### Band gap and effective electron mass in a set of crystals that contain oxygen

We used GPAW with PBE+U to calculate the band gap and effective electron mass of 10 crystals that contain oxygen. The table shows what came out. The geometries were relaxed first, using PBE, and then kept fixed for these calculations. We did not need any calculation for the mean atomic mass, because it comes straight from the formula. Calculations like these do not tell us whether all of these crystals can actually be made, and some of them exist only on paper.

| crystal | structure | band gap (eV) | mean atomic mass (u) | electron mass (mₑ) |
|---|---|---|---|---|
| MnFeS2O8 | C2/m | 3.51 | 25.2 | 0.46 |
| ZnBe3O4 | Amm2 | 3.56 | 19.6 | 0.46 |
| CaBe3O4 | Amm2 | 3.72 | 16.4 | 0.51 |
| ScAlCu2O4 | P-3m1 | 1.99 | 32.9 | 0.54 |
| Cs2BiAsO4 | C2 | 2.33 | 76.7 | 0.88 |
| TaCuO3 | Cmcm | 2.03 | 58.5 | 0.99 |
| AgMo2BiO8 | I-4 | 2.10 | 53.1 | 1.57 |
| Cs2VBiO4 | C2 | 1.69 | 73.7 | 1.73 |
| CrAgMoBiO8 | I-4 | 1.56 | 49.4 | 1.87 |
| CdFeCoSb2P6O24 | R3 | 1.29 | 29.7 | 3.71 |

Most of the time, the crystals whose band gap is larger are the ones whose effective electron mass is smaller. One case that goes against this is AgMo2BiO8 compared with ScAlCu2O4. With a band gap of 2.10 eV against 1.99 eV, AgMo2BiO8 has the larger band gap, but its effective electron mass of 1.57 mₑ is larger than the 0.54 mₑ of ScAlCu2O4.